## Elastic constant C33 and mean nearest-neighbour distance of crystals that contain nickel

The table below lists elastic constant C33 and mean nearest-neighbour distance for 13 crystals that contain nickel. All values were calculated with MACE-MPA-0 in MACE 0.3.16.

```
crystal     structure  C33 (GPa)  mean nearest-neighbour distance (Å)
InNiAg           P3m1        144                               2.7148
Al2CoNi3         P4mm        164                               2.4568
Ba2MnNiO6      P4/mmm        169                               2.1388
Ni4Si3Sn           R3        188                               2.3681
Fe6NiCu        P4/mmm        188                               2.4876
Hf2NiIr        P4/mmm        189                               2.7879
Hf2NiRu        P4/mmm        189                               2.7778
Ni2SeS          P-6m2        194                               2.4274
Fe5Ni4         I4/mmm        194                               2.5123
NiPtRuSi6        P3m1        209                               2.3955
Al2Ni7Sn2       P-6m2        249                               2.4236
TiNi3Ru3Mo       P4mm        282                               2.5867
Co3NiRu3          R3m        396                               2.5359
```

Hf2NiIr has the largest mean nearest-neighbour distance in the table, at 2.7879 Å. Ba2MnNiO6 has the smallest, at 2.1388 Å. Mean nearest-neighbour distance and elastic constant C33 don't seem to be related here in any clear way. Similar mean nearest-neighbour distance doesn't mean similar elastic constant C33 here. Fe5Ni4 and Co3NiRu3 have 2.5123 Å and 2.5359 Å for the first, and 194 GPa and 396 GPa for the second.